Each row is one of 7 films with (100) faces. The density of states near the Fermi level and work function come from calculations with BLYP. The program was SIESTA. The geometries come from an earlier relaxation with r2SCAN.

| crystal | crystal structure | film | DOS within 0.2 eV of the Fermi level (states/eV per atom) | work function (eV) |
|---|---|---|---|---|
| TiNbO4(100) | I-4m2 | 5.9 Å | 0.344 | 3.2 |
| Sr2Cu3O5(100) | Cmmm | 5.8 Å | 0.385 | 3.5 |
| La4InTe3(100) | I4/mmm | 12.8 Å | 0.471 | 2.5 |
| Ti5MoN6(100) | C2/m | 8.9 Å | 0.512 | 2.8 |
| BaSi(100) | Cmcm | 9.9 Å | 0.697 | 0.8 |
| TaPd8(100) | I4/mmm | 16.5 Å | 0.826 | 4.3 |
| Ta2Ni3(100) | P4/nmm | 9.4 Å | 0.889 | 3.4 |

The density of states near the Fermi level ranges from 0.344 states/eV per atom for TiNbO4(100) to 0.889 states/eV per atom for Ta2Ni3(100). These crystals show no clear relation between density of states near the Fermi level and work function.